### Defect formation energy and maximum shift of a host atom of point defects in crystals that contain gallium

Each row of the table is one of 16 point defects in crystals that contain gallium, and the columns give the defect formation energy and maximum shift of a host atom. All values come from calculations with PET-OMat-S, run in UPET 0.3.1.

| crystal | crystal structure | defect | defect formation energy (eV) | max. shift of a host atom (Å) |
|---|---|---|---|---|
| GaAl3As4 | R3m | As vacancy (site 2 of 4), −2% biaxial strain in the (0001) plane, cell of 31 atoms | 3.449 | 0.21 |
| Al5Ga2InAs2P6 | P1 | As-on-P antisite (site 6 of 6), cell of 32 atoms | 0.221 | 0.07 |
| AlGa2In3P6 | Pm | P vacancy (site 1 of 6), cell of 23 atoms | 2.330 | 0.49 |
| Al4Ga2Sb5As | P3m1 | Al vacancy (site 2 of 4), cell of 35 atoms | 2.131 | 0.32 |
| ScAl3Ga2N6 | Cm | Al vacancy (site 1 of 3), cell of 35 atoms | 9.137 | 0.24 |
| GaMo3 | Pm-3n | Mo-on-Ga antisite, cell of 32 atoms | 1.003 | 0.02 |
| AlGa2N3 | Imm2 | Ga-on-Al antisite, cell of 30 atoms | 1.875 | 0.06 |
| Ga4PN3 | P3m1 | Ga vacancy (site 2 of 4), cell of 31 atoms | 0.778 | 0.48 |
| YGa2 | P6/mmm | Ga vacancy, cell of 23 atoms | 0.505 | 0.22 |
| Ga3Sb2As | P3m1 | Ga interstitial, cell of 25 atoms | 1.358 | 0.09 |
| AlGa3Sb4 | Pm | Ga-on-Al antisite (site 2 of 2), cell of 32 atoms | 0.005 | 0.01 |
| MgGaInO4 | R3m | H interstitial, cell of 29 atoms | 1.263 | 0.44 |
| Mn3Ga | I4/mmm | Ga vacancy, cell of 31 atoms | 2.423 | 0.09 |
| AlGaAsN | P3m1 | Ga vacancy, cell of 35 atoms | -0.069 | 0.46 |
| Sr2AlGa3Au4 | P-4m2 | Ga-on-Au antisite (site 1 of 3), cell of 30 atoms | 0.249 | 0.12 |
| Al2GaSb3 | Cm | Ga vacancy, cell of 35 atoms | 2.299 | 0.28 |

The maximum shift of a host atom ranges from 0.01 Å for the Ga-on-Al antisite in AlGa3Sb4 to 0.49 Å for the P vacancy in AlGa2In3P6. In this table, the maximum shift of a host atom and the defect formation energy show no clear relation to each other. Among the crystals, 3 contain phosphorus. Their mean maximum shift of a host atom is 0.35 Å, compared with 0.20 Å for the others. The defects are neutral, and their energies are for atoms exchanged with the pure elements.